The values in the table come from PET-OMat-S calculations in UPET and give the minimum optical phonon frequency, shear modulus and elastic constant C11 of 9 crystals of space group R3m.

```
crystal     min. optical phonon at Γ (cm⁻¹)  shear modulus (GPa)  C11 (GPa)
ZrWMoC2                              108.36               112.20        385
AlGa2B2P5                             62.74                61.22        176
Zn3Cd2SeS4                            27.87                22.62         87
HfTi3WC5                              81.91               177.81        499
Sc3HfCu8                              50.17                41.59        167
LaZnFeO4                              86.74                42.74        169
ZrHf6C4N3                             59.45               161.86        451
Y3Sc3AlN7                             71.71               113.46        327
Al3B2P5                               76.70                59.53        171
```

The elastic constant C11 is highest for HfTi3WC5, at 499 GPa, and lowest for Zn3Cd2SeS4, at 87 GPa. In most cases, a crystal with a higher shear modulus also has a higher elastic constant C11. Y3Sc3AlN7 and ZrWMoC2 go against this tendency: Y3Sc3AlN7 has the higher shear modulus (113.46 GPa against 112.20 GPa), yet its elastic constant C11 is lower (327 GPa against 385 GPa). The mean elastic constant C11 is 445 GPa among the 3 crystals that contain carbon and 183 GPa among the others.